Crystals that contain tungsten: computed maximum atomic spin moment and formation energy

Below you find the maximum atomic spin moment and formation energy for 20 crystals that contain tungsten. The numbers are calculated values. We used PBE in GPAW 26.7.0. The column for mean atomic mass needs no calculation. The formula gives it directly.

```
crystal            max. spin moment of an atom (μB)  mean atomic mass (u)  formation energy (eV/atom)
CoNi3W8 (Pm-3m)                                1.10                   142                        0.77
Fe2WMoO8 (P2)                                  3.57                    43                       -1.71
CrAgWS4 (P2/m)                                 2.15                    67                       -0.45
Ti2TaCo8W (R3m)                                0.48                    78                       -0.19
CrWO4 (Immm)                                   2.56                    50                       -2.03
VWO4 (I-4m2)                                   1.96                    50                       -2.05
Fe3W3Ge2 (Pmmm)                                2.21                   108                        0.17
TaCo4W (F-43m)                                 0.32                   100                       -0.09
VWO4 (Pc)                                      1.58                    50                       -2.00
Al4Co2WMo (Pmm2)                               1.01                    63                       -0.09
CoRu2W (P-6m2)                                 1.39                   111                        0.15
TiCo4W (P-6m2)                                 0.90                    78                       -0.13
Ta2CoW (Heusler)                               1.06                   151                       -0.08
V4W4Si3Sn (P-43m)                              1.09                    95                        0.63
Fe3W2MoGe2 (Pmmm)                              2.23                    97                        0.15
VWSb2 (P-3m1)                                  1.55                   120                        0.32
Fe3W3Sn2 (P-6m2)                               2.29                   120                        0.28
TiV2WO8 (P2/m)                                 1.36                    38                       -2.38
AlFe2W (Heusler)                               0.54                    81                       -0.20
Co6WMo (P-6m2)                                 0.40                    79                       -0.08
```

The maximum atomic spin moment spans a range from 0.32 μB for TaCo4W to 3.57 μB for Fe2WMoO8. Knowing the mean atomic mass of a crystal in this table does not tell you much about its maximum atomic spin moment. The 8 crystals that contain cobalt have a mean maximum atomic spin moment of 0.83 μB. For the others the mean is 1.92 μB.